For 20 crystals that contain germanium, the table gives band gaps as calculated with TASK in GPAW. The structures were relaxed beforehand with PBE. The mean atomic mass is not a calculated result but follows from the formula.

| crystal | mean atomic mass (u) | band gap (eV) |
|---|---|---|
| GeSn2Te2Se (P3m1) | 107.4 | 0.76 |
| Si4Ge6SnPb (C2) | 72.8 | 0.36 |
| Si3Ge4Pb (Amm2) | 72.7 | 0.00 |
| Si2Ge3Sn (Imm2) | 65.5 | 0.65 |
| Ba2GeO4 (I4/mmm) | 58.8 | 3.35 |
| SiGe (C2/c) | 50.4 | 1.08 |
| ZnGeP2 (I-42d) | 50.0 | 1.83 |
| Ge4SeS7 (R3m) | 49.5 | 0.75 |
| Zr3Ge3N8 (R3) | 43.1 | 2.08 |
| GeSnO4 (Cmmm) | 42.6 | 2.04 |
| ZnGeN2 (R3m) | 41.5 | 0.00 |
| Si5Ge (P3m1) | 35.5 | 1.03 |
| GeO2 (Pbcn) | 34.9 | 2.81 |
| GeO2 (rutile) | 34.9 | 2.56 |
| Zr2SiGeO8 (I-4) | 34.3 | 5.24 |
| GeSiC2 (P3m1) | 31.2 | 2.37 |
| TiGeO4 (Cmmm) | 30.7 | 2.08 |
| MgGeO3 (C2/c) | 29.0 | 4.33 |
| SiGeO4 (Cmmm) | 27.5 | 4.35 |
| Si3GeC4 (P3m1) | 25.6 | 2.72 |

The mean atomic mass mostly falls as the band gap rises: a larger band gap tends to mean a lower mean atomic mass. Compare Ba2GeO4 with Si5Ge: band gap 3.35 eV against 1.03 eV, mean atomic mass 58.8 u against 35.5 u. The band gap of Ba2GeO4 is larger, and still its mean atomic mass is higher. Likewise, SiGe combines a larger band gap than ZnGeN2 (1.08 eV against 0.00 eV) with a higher mean atomic mass (50.4 u against 41.5 u). The band gap hardly differs between GeSn2Te2Se (0.76 eV) and Ge4SeS7 (0.75 eV), while the mean atomic mass does (107.4 u against 49.5 u). The 8 crystals that contain oxygen have a mean band gap of 3.35 eV, the others one of 1.14 eV.